This entry gives volume per atom and density for 17 crystals of four elements. The values come from PBE calculations in CP2K 2026.2. Unlike the other columns, the mean atomic mass is derived from the formula.

| crystal | mean atomic mass (u) | volume per atom (Å³) | density (g/cm³) |
|---|---|---|---|
| AlGaTl4Sb6 (Pm) | 137.1 | 36.27 | 6.3 |
| CdHgTeSe (I-4m2) | 129.9 | 33.83 | 6.4 |
| AuSbSeS (Amm2) | 107.4 | 22.58 | 7.9 |
| Na2CuSbI6 (P4/m) | 99.3 | 37.96 | 4.3 |
| Ta3Nb3As2P4 (Imm2) | 91.3 | 16.58 | 9.1 |
| Sc3CdAg2Sn3 (Amm2) | 91.0 | 22.47 | 6.7 |
| Al2Ga3Sb4As (Imm2) | 82.5 | 28.96 | 4.7 |
| GaIn3SbP3 (Pmm2) | 78.6 | 27.37 | 4.8 |
| TiTaNbCo9 (P4mm) | 71.0 | 11.82 | 10.0 |
| NiRuSiGe (P1) | 65.1 | 13.17 | 8.2 |
| Nb4Al6Ag3Si3 (Pmm2) | 58.8 | 16.32 | 6.0 |
| AlGaIn2P4 (Fmm2) | 56.3 | 23.60 | 4.0 |
| TaSi3Ge2C2 (Cm) | 54.3 | 14.40 | 6.3 |
| CoPdRu2Si8 (R3m) | 49.3 | 14.83 | 5.5 |
| CrFeNi4S8 (F-43m) | 42.8 | 15.21 | 4.7 |
| ZnSi2GeP4 (I-4) | 39.8 | 20.31 | 3.3 |
| Si3GeN4O2 (P1) | 24.5 | 12.60 | 3.2 |

The volume per atom of Na2CuSbI6 is 37.96 Å³, the largest here. The volume per atom of TiTaNbCo9 is 11.82 Å³, the smallest here. A higher mean atomic mass mostly goes with a larger volume per atom in this table. TiTaNbCo9 goes against this: its mean atomic mass is higher than that of ZnSi2GeP4 (71.0 u against 39.8 u), yet its volume per atom is smaller (11.82 Å³ against 20.31 Å³). Crystals that contain antimony number 5. On average their volume per atom is 30.63 Å³. For the remaining crystals it is 17.93 Å³.